## Volume per atom, formation energy and density of crystals that contain tantalum

PBEsol calculations in SIESTA 5.4.2 gave the volume per atom, formation energy and density listed here for 7 crystals that contain tantalum. The column of mean atomic mass is taken from the formula alone.

```
crystal               mean atomic mass (u)  volume per atom (Å³)  formation energy (eV/atom)  density (g/cm³)
TaNbP2 (P-6)                          84.0                  17.7                      -0.468             7.87
HfTi2TaSi8 (Pm)                       56.7                  14.6                      -0.601             6.43
TaWC2 (C2/m)                          97.2                  10.6                      -0.276            15.17
K2TaAgS4 (Fddd)                       61.9                  26.8                      -1.128             3.84
TaRuSe4 (P2_1/c)                      99.7                  19.4                      -0.354             8.54
CaLi4Ta4PbO14 (Cmmm)                  51.0                  11.8                      -2.769             7.19
TaNb3N4 (Pmm2)                        64.5                  10.7                      -1.576            10.00
```

The largest volume per atom belongs to K2TaAgS4 (26.8 Å³), the smallest to TaWC2 (10.6 Å³). Broadly, volume per atom and density run opposite, so a larger volume per atom usually means a lower density. Compare TaRuSe4 and HfTi2TaSi8: the volume per atom is 19.4 Å³ against 14.6 Å³, so larger for TaRuSe4, but the density of TaRuSe4, 8.54 g/cm³, is higher than the 6.43 g/cm³ of HfTi2TaSi8. The higher density of TaRuSe4 comes from heavier atoms: 99.7 u on average, against 56.7 u for HfTi2TaSi8. This outweighs its larger volume per atom.